This table gives calculated values of the ionisation energy, band gap and electron affinity for 7 films with (100) faces, with every calculation done in GPAW at the LDA level. Before these calculations, the structures of the crystals had been relaxed with a different method, PBEsol.

```
crystal,crystal structure,film,ionisation energy (eV),band gap (eV),electron affinity (eV)
AlGaO3(100),C2/m,17.7 Å,7.5,3.127,4.420
Zn2TeSe(100),Pmn2_1,8.3 Å,5.8,1.981,3.783
GaInO3(100),C2/m,12.7 Å,7.1,1.765,5.301
Al2BSbAs2(100),Imm2,3.9 Å,5.4,1.598,3.827
Ga2AsP(100),P-4m2,17.7 Å,5.2,0.796,4.420
GaIn2Sb3(100),I-4m2,4.5 Å,4.8,0.755,4.039
Al2GaP2N(100),Imm2,5.4 Å,5.3,0.203,5.081
```

Of all the crystals in the table, AlGaO3(100) has the largest band gap at 3.127 eV, while Al2GaP2N(100) has the smallest band gap at 0.203 eV. In most cases, the crystals with a larger band gap are also the ones whose ionisation energy is higher, so the two properties tend to rise together. An example that breaks the trend is Zn2TeSe(100), whose band gap of 1.981 eV is larger than the 1.765 eV of GaInO3(100), but whose ionisation energy of 5.8 eV is lower than the 7.1 eV of GaInO3(100).